**Comparison of Debye temperature, heat capacity at 300 K and lattice thermal conductivity at 300 K across crystals that contain zinc**

The table below lists the Debye temperature, heat capacity at 300 K and lattice thermal conductivity at 300 K of 16 crystals that contain zinc, as calculated with PBEsol in VASP 6.6.1. Whether all of these crystals can actually be made is not shown by calculations of this kind, and some exist only on paper.

\begin{tabular}{lrrrr}
\hline
crystal & structure & elastic Debye temperature (K) & isobaric heat capacity at 300 K (J/(K·mol of atoms)) & lattice thermal conductivity at 300 K (W/(m K)) \\
\hline
ZnCdTeSe & Pmm2 & 201 & 24.2 & 6 \\
ZnCu2GeTe4 & I-42m & 221 & 24.1 & 10 \\
ZnSnSb2 & I-42d & 215 & 24.1 & 10 \\
Zn2TeSe & P-4m2 & 241 & 24.0 & 13 \\
MgZn3Te4 & P-43m & 208 & 24.0 & 11 \\
MgZnTe2 & P3m1 & 194 & 23.8 & 7 \\
Zn2TeS & P-4m2 & 271 & 23.6 & 12 \\
MgZn2Se3 & I-4m2 & 258 & 23.5 & 12 \\
ZnCd2S3 & I-4m2 & 251 & 23.0 & 10 \\
ZnCd2S3 & Imm2 & 255 & 23.0 & 11 \\
Zn2CdS3 & I-4m2 & 297 & 22.8 & 13 \\
MgZn3S4 & P-43m & 341 & 22.4 & 21 \\
Ba2ZnTeO6 & Fm-3m & 412 & 21.2 & 4 \\
Ba2ZnMoO6 & Fm-3m & 433 & 20.9 & 4 \\
MgZnO2 & R-3m & 631 & 20.4 & 11 \\
MgZnO2 & R3m & 465 & 19.2 & 42 \\
\hline
\end{tabular}

The Debye temperature and the heat capacity at 300 K are seen to move in opposite directions in most cases, so that crystals with a higher Debye temperature tend to show a lower heat capacity at 300 K. If ZnCu2GeTe4 is compared with MgZnTe2, the tendency is seen to be reversed. The Debye temperature of ZnCu2GeTe4 (221 K) is higher than that of MgZnTe2 (194 K), whereas its heat capacity at 300 K (24.1 J/(K·mol of atoms)) is higher than that of MgZnTe2 (23.8 J/(K·mol of atoms)).

The same is observed for Zn2TeS relative to ZnCd2S3 (I-4m2): with 271 K against 251 K, the Debye temperature of Zn2TeS is higher, and yet its heat capacity at 300 K is higher, at 23.6 J/(K·mol of atoms) compared with 23.0 J/(K·mol of atoms). Of the crystals listed, ZnCdTeSe has the highest heat capacity at 300 K (24.2 J/(K·mol of atoms)), while MgZnO2 (R3m) has the lowest heat capacity at 300 K (19.2 J/(K·mol of atoms)). For the 4 crystals that contain oxygen, the heat capacity at 300 K averages 20.4 J/(K·mol of atoms). The remaining crystals average 23.5 J/(K·mol of atoms).